# Formation energy and band gap of crystals that contain silver, computed values

All formation energy and band gap values for the 15 crystals that contain silver below were calculated in the unnamed plane-wave code at the HSE06 level.

| crystal | formation energy (eV/atom) | band gap (eV) |
|---|---|---|
| BaSrAgSbO6 (I-4) | -1.67 | 2.24 |
| AlGa2Ag3O6 (C2/m) | -1.53 | 2.33 |
| Mg2AlAgS4 (I-42m) | -1.25 | 3.52 |
| AlGa2Ag3S6 (P31m) | -0.60 | 2.06 |
| MgAg2GeSe2S2 (Fmm2) | -0.59 | 1.43 |
| AgPd2Sn (P4/mmm) | -0.46 | 0.00 |
| In3Ag3Te5Se (Cm) | -0.28 | 0.00 |
| Ag3AsS4 (Pmn2_1) | -0.18 | 1.65 |
| AgAsSeS (R3m) | -0.05 | 0.64 |
| AlAg (P2_1/m) | -0.04 | 0.00 |
| AgPt5 (P4/mmm) | 0.00 | 0.00 |
| In5Ag (P4/mmm) | 0.00 | 0.00 |
| Al5Ag (Pmmm) | 0.02 | 0.00 |
| CuAg (Pmmn) | 0.10 | 0.00 |
| Cu2Ag (P4/nmm) | 0.15 | 0.00 |

There is a general tendency for the formation energy to be lower in crystals whose band gap is larger. The tendency does not hold for every pair. AgAsSeS has the larger band gap (0.64 eV against 0.00 eV for AgPd2Sn), yet its formation energy of -0.05 eV/atom is higher than that of AgPd2Sn, at -0.46 eV/atom. The formation energy ranges from -1.67 eV/atom for BaSrAgSbO6 up to 0.15 eV/atom for Cu2Ag.